The band gaps of 13 crystals that contain sulfur were calculated with rSCAN in GPAW and are gathered in the table that follows. All structures were first relaxed with r2SCAN+D3(BJ), and the properties were then calculated on those geometries. Mean atomic masses are listed for reference. They follow from the formulas rather than from the calculations.

<table>
<tr><th>crystal</th><th>structure</th><th>mean atomic mass (u)</th><th>band gap (eV)</th></tr>
<tr><td>Al8Te3Se3S2</td><td>Pm</td><td>56.23</td><td>1.253</td></tr>
<tr><td>TaMoSeS3</td><td>P3m1</td><td>75.34</td><td>0.000</td></tr>
<tr><td>HfS2</td><td>CdI2 type</td><td>80.87</td><td>1.336</td></tr>
<tr><td>TaNbTe2SeS</td><td>P3m1</td><td>106.68</td><td>0.000</td></tr>
<tr><td>NbWSe2S2</td><td>P-6m2</td><td>83.13</td><td>0.000</td></tr>
<tr><td>MoSeS</td><td>Cm</td><td>68.99</td><td>0.932</td></tr>
<tr><td>PtSeS</td><td>P3m1</td><td>102.04</td><td>0.247</td></tr>
<tr><td>ZrS2</td><td>CdI2 type</td><td>51.78</td><td>1.147</td></tr>
<tr><td>Sn5TeSe8S</td><td>P3m1</td><td>92.33</td><td>0.000</td></tr>
<tr><td>HfTiS4</td><td>P-3m1</td><td>59.10</td><td>0.533</td></tr>
<tr><td>ReMoSe2S2</td><td>P-6m2</td><td>84.04</td><td>0.000</td></tr>
<tr><td>SnS2</td><td>Ibam</td><td>60.94</td><td>2.424</td></tr>
<tr><td>NbReSe2S2</td><td>P-6m2</td><td>83.53</td><td>0.000</td></tr>
</table>

The band gap and the mean atomic mass largely move against each other, and a lower mean atomic mass is found mostly among the crystals whose band gap is larger. Among the crystals that break the pattern are HfS2 and HfTiS4, where a larger band gap for HfS2 (1.336 eV against 0.533 eV) goes with a higher mean atomic mass (80.87 u against 59.10 u). A similar exception holds for PtSeS compared with TaMoSeS3: with 0.247 eV against 0.000 eV, PtSeS has the larger band gap, but its mean atomic mass is higher, at 102.04 u as opposed to 75.34 u for TaMoSeS3. The 9 crystals that contain selenium have a mean band gap of 0.270 eV, while the remaining ones average 1.360 eV.

Not all of the crystals listed here are necessarily accessible in practice, since calculations of this kind do not settle that question, and some exist only on paper.